Defect formation energy, maximum shift of a host atom and density of states near the Fermi level for a set of point defects in crystals that contain nitrogen

The table lists the defect formation energy, maximum shift of a host atom and density of states near the Fermi level of 17 point defects in crystals that contain nitrogen, calculated with r2SCAN in VASP 6.6.1.

```json
[
  {"crystal": "TiMoN2", "crystal structure": "P-3m1", "defect": "Ti-on-Mo antisite, cell of 36 atoms", "defect formation energy (eV)": -2.1, "max. shift of a host atom (Å)": 0.1, "DOS within 0.4 eV of the Fermi level (states/eV per atom)": 0.409},
  {"crystal": "Hf3TiC2N2", "crystal structure": "R3m", "defect": "N-on-C antisite (next to 3 Hf and 3 Ti), cell of 32 atoms", "defect formation energy (eV)": -1.6, "max. shift of a host atom (Å)": 0.0, "DOS within 0.4 eV of the Fermi level (states/eV per atom)": 0.265},
  {"crystal": "Zr2HfTiN4", "crystal structure": "P4/mmm", "defect": "Hf-on-Ti antisite, cell of 32 atoms", "defect formation energy (eV)": -0.3, "max. shift of a host atom (Å)": 0.0, "DOS within 0.4 eV of the Fermi level (states/eV per atom)": 0.336},
  {"crystal": "RuMoN2", "crystal structure": "P6_3/mmc", "defect": "N vacancy, cell of 31 atoms", "defect formation energy (eV)": -0.1, "max. shift of a host atom (Å)": 0.2, "DOS within 0.4 eV of the Fermi level (states/eV per atom)": 0.659},
  {"crystal": "TaNb2N3", "crystal structure": "P-6m2", "defect": "Nb-on-Ta antisite, cell of 24 atoms", "defect formation energy (eV)": -0.1, "max. shift of a host atom (Å)": 0.0, "DOS within 0.4 eV of the Fermi level (states/eV per atom)": 0.086},
  {"crystal": "Al3PN2", "crystal structure": "P3m1", "defect": "Al vacancy (site 6 of 6), cell of 35 atoms", "defect formation energy (eV)": 0.8, "max. shift of a host atom (Å)": 0.5, "DOS within 0.4 eV of the Fermi level (states/eV per atom)": 0.087},
  {"crystal": "Mo2AlN", "crystal structure": "P6_3/mmc", "defect": "N vacancy, cell of 31 atoms", "defect formation energy (eV)": 0.8, "max. shift of a host atom (Å)": 0.1, "DOS within 0.4 eV of the Fermi level (states/eV per atom)": 0.611},
  {"crystal": "Al4Ga2As3N3", "crystal structure": "P3m1", "defect": "As-on-N antisite (next to 4 Al), cell of 36 atoms", "defect formation energy (eV)": 0.9, "max. shift of a host atom (Å)": 0.5, "DOS within 0.4 eV of the Fermi level (states/eV per atom)": 0.061},
  {"crystal": "MgHg2N2", "crystal structure": "P-3m1", "defect": "Hg vacancy, cell of 34 atoms", "defect formation energy (eV)": 0.9, "max. shift of a host atom (Å)": 0.2, "DOS within 0.4 eV of the Fermi level (states/eV per atom)": 0.435},
  {"crystal": "HfTiCN", "crystal structure": "P4/mmm", "defect": "C vacancy, cell of 31 atoms", "defect formation energy (eV)": 1.1, "max. shift of a host atom (Å)": 0.1, "DOS within 0.4 eV of the Fermi level (states/eV per atom)": 0.281},
  {"crystal": "Nb3MoN4", "crystal structure": "P-6m2", "defect": "N vacancy (next to 3 Mo and 3 Nb), cell of 31 atoms", "defect formation energy (eV)": 1.3, "max. shift of a host atom (Å)": 0.1, "DOS within 0.4 eV of the Fermi level (states/eV per atom)": 0.332},
  {"crystal": "In3AsPN", "crystal structure": "P3m1", "defect": "P vacancy, cell of 23 atoms", "defect formation energy (eV)": 2.2, "max. shift of a host atom (Å)": 0.6, "DOS within 0.4 eV of the Fermi level (states/eV per atom)": 0.180},
  {"crystal": "TaNb3N4", "crystal structure": "Pmm2", "defect": "Nb vacancy (site 3 of 3), cell of 31 atoms", "defect formation energy (eV)": 2.3, "max. shift of a host atom (Å)": 0.1, "DOS within 0.4 eV of the Fermi level (states/eV per atom)": 0.246},
  {"crystal": "VMoN2", "crystal structure": "P-3m1", "defect": "N interstitial, cell of 37 atoms", "defect formation energy (eV)": 3.0, "max. shift of a host atom (Å)": 0.6, "DOS within 0.4 eV of the Fermi level (states/eV per atom)": 0.415},
  {"crystal": "ZrTiN2", "crystal structure": "Amm2", "defect": "N vacancy (site 2 of 6), cell of 23 atoms", "defect formation energy (eV)": 3.5, "max. shift of a host atom (Å)": 0.1, "DOS within 0.4 eV of the Fermi level (states/eV per atom)": 0.424},
  {"crystal": "Hf8N5", "crystal structure": "P-4m2", "defect": "N vacancy (site 4 of 4), cell of 25 atoms", "defect formation energy (eV)": 3.5, "max. shift of a host atom (Å)": 0.1, "DOS within 0.4 eV of the Fermi level (states/eV per atom)": 0.403},
  {"crystal": "ZrHf2CN2", "crystal structure": "P-3m1", "defect": "N vacancy, cell of 23 atoms", "defect formation energy (eV)": 3.7, "max. shift of a host atom (Å)": 0.0, "DOS within 0.4 eV of the Fermi level (states/eV per atom)": 0.264}
]
```

Density of states near the Fermi level varies independently of maximum shift of a host atom across the listed crystals, as far as the table shows. Crystals that contain molybdenum (5 in total) show a mean density of states near the Fermi level of 0.485 states/eV per atom, compared with 0.256 states/eV per atom for the others.